## Calculated mean nearest-neighbour distance, bulk modulus and elastic constant C13 of crystals of space group P4/mmm that contain nickel

The table collects the calculated mean nearest-neighbour distance, bulk modulus and elastic constant C13 of 9 crystals of space group P4/mmm that contain nickel, obtained with PET-OMat-S as implemented in UPET. It should be kept in mind that the mean atomic mass follows from the formula and is not a calculated result.

\begin{tabular}{lrrrr}
\hline
crystal & mean atomic mass (u) & mean nearest-neighbour distance (Å) & bulk modulus (GPa) & C13 (GPa) \\
\hline
Al8Co3Ni4Rh & 45.65 & 2.4946 & 165.2 & 149.9 \\
Mn2ZnNi & 58.49 & 2.5450 & 135.6 & 127.1 \\
Co5Ni2Pt3 & 99.73 & 2.5603 & 121.9 & 74.1 \\
Zn2Al3Ni5 & 50.52 & 2.4883 & 153.4 & 145.1 \\
MnFe2Ni3 & 57.12 & 2.5161 & 153.7 & 145.9 \\
Al3Ga2Ni5 & 51.39 & 2.5055 & 154.4 & 135.9 \\
Zr2NiPt & 109.06 & 2.8237 & 145.2 & 143.2 \\
CoNi6Pd & 64.69 & 2.4810 & 194.6 & 158.9 \\
Al4Ni3Ru & 48.13 & 2.5194 & 168.0 & 134.0 \\
\hline
\end{tabular}

Across the table, a higher elastic constant C13 mostly coincides with a smaller mean nearest-neighbour distance. Counter to the trend, Zr2NiPt shows a mean nearest-neighbour distance of 2.8237 Å, which is larger than the 2.5450 Å found for Mn2ZnNi, even though Zr2NiPt has the higher elastic constant C13 (143.2 GPa against 127.1 GPa). The elastic constant C13 is highest for CoNi6Pd (158.9 GPa) and lowest for Co5Ni2Pt3 (74.1 GPa).